Lattice parameter c, mean nearest-neighbour distance and elastic constant C13 of crystals with the wurtzite structure

Below, 14 crystals with the wurtzite structure with their lattice parameter c, mean nearest-neighbour distance and elastic constant C13, each value calculated at the MACE-MPA-0 level in MACE.

| crystal | c (Å) | mean nearest-neighbour distance (Å) | C13 (GPa) |
|---|---|---|---|
| BeS | 5.6886 | 2.116 | 62.6 |
| MgO | 5.1765 | 1.986 | 88.7 |
| BeTe | 6.6484 | 2.473 | 25.8 |
| SiGe | 6.5120 | 2.417 | 35.4 |
| CdS | 6.8780 | 2.574 | 35.4 |
| AcN | 6.3693 | 2.531 | 61.0 |
| MgSe | 6.8942 | 2.599 | 32.8 |
| GeSn | 7.1130 | 2.648 | 30.3 |
| ZnO | 5.3188 | 2.003 | 94.1 |
| InBi | 7.8979 | 2.939 | 23.1 |
| BN | 4.1849 | 1.560 | 126.2 |
| GaP | 6.3921 | 2.386 | 41.7 |
| AlP | 6.3831 | 2.380 | 50.7 |
| SnC | 5.9162 | 2.191 | 65.1 |

In most cases, the crystal with the larger lattice parameter c has the lower elastic constant C13. Compare MgSe with BeTe: lattice parameter c 6.8942 Å against 6.6484 Å, so MgSe has the larger lattice parameter c. Its elastic constant C13, 32.8 GPa, is still higher than the 25.8 GPa of BeTe. Of all entries, BN has the highest elastic constant C13, at 126.2 GPa. InBi has the lowest, at 23.1 GPa.